Minimum direct gap and lattice parameter a of selected crystals of space group P3

The table below lists minimum direct gap and lattice parameter a for 7 crystals of space group P3, calculated with PBEsol in CP2K 2026.2.

| crystal | minimum direct gap (eV) | a (Å) |
|---|---|---|
| HfSi2CO8 | 5.0 | 4.81 |
| Si3GeO8 | 4.8 | 5.02 |
| TiSi3O8 | 4.4 | 5.13 |
| Si3SnO8 | 3.3 | 5.13 |
| HfSi2GeO8 | 4.4 | 5.27 |
| HfSi2PbO8 | 1.7 | 5.53 |
| HfTiSi2O8 | 4.3 | 5.64 |

Sorting by lattice parameter a roughly reverses the order by minimum direct gap, with a larger lattice parameter a usually meaning a smaller minimum direct gap. HfSi2GeO8 goes against this: its lattice parameter a is larger than that of Si3SnO8 (5.27 Å against 5.13 Å), yet its minimum direct gap is larger (4.4 eV against 3.3 eV). Minimum direct gap ranges from 1.7 eV for HfSi2PbO8 to 5.0 eV for HfSi2CO8. Not all of these crystals are necessarily makeable. The calculations don't address that, and some exist only on paper.